Table of maximum atomic spin moment and gap between filled and empty levels for point defects in crystals that contain calcium

This table collects the maximum atomic spin moment and gap between filled and empty levels of 10 point defects in crystals that contain calcium. The values come from r2SCAN calculations carried out in the unnamed plane-wave code.

```
crystal      crystal structure                                            defect  max. spin moment of an atom (μB)  gap between filled and empty levels (eV)
CaF2                  fluorite                        Pd-doped, cell of 24 atoms                              1.55                                      2.03
CaO                  rock salt                                          12.5% Ge                              0.85                                      0.00
CaTa4O11                P6_322                         P-doped, cell of 32 atoms                              0.53                                      1.36
CaSeO4                  I4_1/a                         H-doped, cell of 24 atoms                              0.43                                      1.64
SrCa2F6                 I4/mmm                                            10% In                              0.29                                      0.74
CaAl2O4                 P2_1/m                        Pb-doped, cell of 28 atoms                              0.21                                      0.35
Ca2Sn3O8                  C2/m                        Ga-doped, cell of 26 atoms                              0.18                                      0.00
CaZnC2O6                   R-3                        Al-doped, cell of 40 atoms                              0.16                                      0.00
CaSnO3                     R-3                                          12.5% Ga                              0.12                                      0.00
Ca3Zn2Cu2P4              P-3m1  Zn-on-P antisite (4-fold site), cell of 44 atoms                              0.09                                      0.00
```

Where the gap between filled and empty levels is larger, the maximum atomic spin moment is mostly larger too. An exception is SrCa2F6 with 10% In. With a larger gap between filled and empty levels than CaO with 12.5% Ge (0.74 eV and 0.00 eV), it has the smaller maximum atomic spin moment (0.29 μB and 0.85 μB).